### Calculated maximum atomic spin moment and density of states near the Fermi level for crystals of space group Pmm2 that contain platinum

For 7 crystals of space group Pmm2 that contain platinum, the maximum atomic spin moment and density of states near the Fermi level were calculated with PBE using the unnamed code, and the results are collected in the table below.

```
crystal   max. spin moment of an atom (μB)  DOS within 0.2 eV of the Fermi level (states/eV per atom)
CuAuPtRu                             0.486                                                        1.1
NiCuAuPt                             0.627                                                        1.0
CoCuAuPt                             1.972                                                        0.9
FeCuAuPt                             3.092                                                        0.7
MnFe2Pt                              3.335                                                        0.8
MnNi2Pt                              3.432                                                        0.9
MnCuAuPt                             3.841                                                        0.3
```

At 3.841 μB, the maximum atomic spin moment of MnCuAuPt exceeds that of every other entry, and at 0.486 μB, the maximum atomic spin moment of CuAuPtRu is below all the rest. Crystals with a larger maximum atomic spin moment tend, on the whole, to have a lower density of states near the Fermi level.

An exception is MnNi2Pt compared with FeCuAuPt: although the maximum atomic spin moment of MnNi2Pt is larger (3.432 μB against 3.092 μB), its density of states near the Fermi level is higher (0.9 states/eV per atom against 0.7 states/eV per atom). A mean maximum atomic spin moment of 3.536 μB is found for the 3 crystals that contain manganese, and one of 1.544 μB for those that do not.